### Minimum direct gap and maximum zone-centre phonon frequency without LO shift of crystals that contain calcium

We collect here the minimum direct gap and maximum zone-centre phonon frequency without LO shift of 13 crystals that contain calcium. Each value was computed with PBE using the unnamed plane-wave code.

\begin{tabular}{lrr}
\hline
crystal & minimum direct gap (eV) & max. phonon at Γ, no LO shift (cm⁻¹) \\
\hline
Ca4TaNbAl2O12 (I4/mmm) & 1.4 & 985 \\
NaCa2LaTi4O12 (P-42m) & 1.9 & 800 \\
Ca2ZnN2 (I4/mmm) & 1.0 & 657 \\
Ca2BrCl3 (P-6m2) & 4.0 & 278 \\
Ca2Zn3Te3Se2 (R3m) & 0.6 & 253 \\
CaF2 (Pnma) & 7.5 & 404 \\
SrCaGe2O6 (P4/mmm) & 1.0 & 731 \\
Ba2CaWO6 (I4/m) & 2.9 & 788 \\
CsCa2Nb3O10 (P4/mmm) & 2.1 & 904 \\
SrCaSn2O6 (I-42m) & 1.8 & 716 \\
Ca2ZrTiO6 (Pmm2) & 3.2 & 743 \\
CaBe3O4 (Amm2) & 3.8 & 979 \\
Ca2TaInO6 (P4/mmm) & 2.8 & 795 \\
\hline
\end{tabular}

Knowing the minimum direct gap of a crystal in this table says little about its maximum zone-centre phonon frequency without LO shift. At 985 cm⁻¹, the maximum zone-centre phonon frequency without LO shift of Ca4TaNbAl2O12 is the highest in the set. At 253 cm⁻¹, that of Ca2Zn3Te3Se2 is the lowest.